The following table gives the lattice parameter c, band gap and density of 6 crystals of space group Amm2, as calculated with PBE+D3 in VASP 6.6.1.

```
crystal       c (Å)  band gap (eV)  density (g/cm³)
SnH5CI3N2    8.9348            0.6              3.6
MgZn2CdO4    8.3156            0.8              5.0
SnH5CBr3N2   8.4415            0.8              3.1
Zn3CdTe4    12.4397            0.9              5.7
Ga4AsP3     11.0453            1.2              4.4
SnH5CN2Cl3   7.9735            1.6              2.3
```

Among these crystals, SnH5CN2Cl3 had the smallest lattice parameter c (7.9735 Å) and Zn3CdTe4 the largest (12.4397 Å). A tendency was apparent for the density to be higher in crystals whose lattice parameter c was larger. This did not hold for SnH5CI3N2 and MgZn2CdO4. The lattice parameter c of SnH5CI3N2, 8.9348 Å, exceeded that of MgZn2CdO4, 8.3156 Å, but the density of SnH5CI3N2 was lower, at 3.6 g/cm³ against 5.0 g/cm³. Separating the 3 crystals that contain carbon from the others gave a mean lattice parameter c of 8.4499 Å for the former and 10.6002 Å for the latter. A similar lattice parameter c did not imply a similar density: MgZn2CdO4 and SnH5CBr3N2, with 8.3156 Å and 8.4415 Å, had a density of 5.0 g/cm³ and 3.1 g/cm³ respectively.